### Calculated mean nearest-neighbour distance, minimum direct gap and formation energy of crystals of two elements

For each of 14 crystals of two elements, the table gives mean nearest-neighbour distance, minimum direct gap and formation energy. The values come from calculations with LDA, carried out in CP2K 2026.2.

<table>
<tr><th>crystal</th><th>structure</th><th>mean nearest-neighbour distance (Å)</th><th>minimum direct gap (eV)</th><th>formation energy (eV/atom)</th></tr>
<tr><td>K2Te3</td><td>Pnma</td><td>3.09</td><td>0.7</td><td>-0.73</td></tr>
<tr><td>Ca2Ge</td><td>antifluorite</td><td>3.07</td><td>0.5</td><td>-0.63</td></tr>
<tr><td>InTe</td><td>P-6m2</td><td>2.79</td><td>0.2</td><td>-0.32</td></tr>
<tr><td>Y2Se3</td><td>R-3m</td><td>2.76</td><td>2.0</td><td>-1.88</td></tr>
<tr><td>Mg3P2</td><td>Pn-3m</td><td>2.59</td><td>1.1</td><td>-0.35</td></tr>
<tr><td>ZrS2</td><td>P4_2/nmc</td><td>2.52</td><td>0.7</td><td>-1.58</td></tr>
<tr><td>GaSe</td><td>P6_3mc</td><td>2.43</td><td>0.8</td><td>-0.57</td></tr>
<tr><td>AlSe</td><td>Pnnm</td><td>2.42</td><td>1.6</td><td>-0.63</td></tr>
<tr><td>Si7Ge5</td><td>P3m1</td><td>2.36</td><td>1.0</td><td>0.02</td></tr>
<tr><td>Si2Ge</td><td>Cm</td><td>2.34</td><td>1.0</td><td>0.01</td></tr>
<tr><td>Si13Sn</td><td>R3</td><td>2.34</td><td>1.4</td><td>0.03</td></tr>
<tr><td>GaS</td><td>R3m</td><td>2.31</td><td>1.5</td><td>-0.77</td></tr>
<tr><td>ZrO2</td><td>fluorite</td><td>2.18</td><td>3.8</td><td>-3.81</td></tr>
<tr><td>HgF</td><td>I4/mmm</td><td>2.16</td><td>2.4</td><td>-1.28</td></tr>
</table>

The table shows a tendency for the mean nearest-neighbour distance to be smaller in crystals whose minimum direct gap is larger. An exception is Y2Se3: its minimum direct gap is larger than that of Si2Ge (2.0 eV against 1.0 eV), but its mean nearest-neighbour distance is larger (2.76 Å against 2.34 Å).